Values of volume per atom and density obtained for crystals of space group Fm-3m

The following table contains the volume per atom and density of 14 crystals of space group Fm-3m. These values were obtained by calculation with PET-OMat-S, run in UPET 0.3.1. The mean atomic mass did not come from the calculations. It was obtained directly from the formula of each crystal.

```
crystal,volume per atom (Å³),mean atomic mass (u),density (g/cm³)
Cs2PtBr6,37.543,104.48,4.621
Lu2TiCoO6,11.167,55.27,8.219
Ca3In,32.785,58.76,2.976
AgMo3,16.222,98.93,10.127
CrMoS6,24.099,42.54,2.931
Sr2CdWO6,14.535,56.75,6.483
LiPt7,15.108,171.56,18.857
Fe3Ge,11.568,60.04,8.618
Rb2KFeF6,18.384,37.99,3.431
Au3Pb,20.852,199.53,15.889
K3CoF6,16.655,29.02,2.893
NaIn3,26.818,91.86,5.688
K3ScF6,18.799,27.62,2.440
Cs2NaBiF6,20.340,61.18,4.995
```

No crystal in the table exceeded LiPt7 in density (18.857 g/cm³), and none fell below K3ScF6 (2.440 g/cm³). A higher mean atomic mass was usually found in the crystals whose density was higher. This tendency did not hold for Lu2TiCoO6 and Cs2PtBr6. Although Lu2TiCoO6 had the higher density (8.219 g/cm³ against 4.621 g/cm³), its mean atomic mass of 55.27 u was lower than the 104.48 u of Cs2PtBr6. Although the atoms of Cs2PtBr6 were heavier on average, Cs2PtBr6 was less dense than Lu2TiCoO6. This was because each atom occupied more volume, 37.543 Å³ compared with 11.167 Å³. Splitting the table gave a mean density of 2.921 g/cm³ for the 3 crystals that contain potassium and of 8.128 g/cm³ for the others.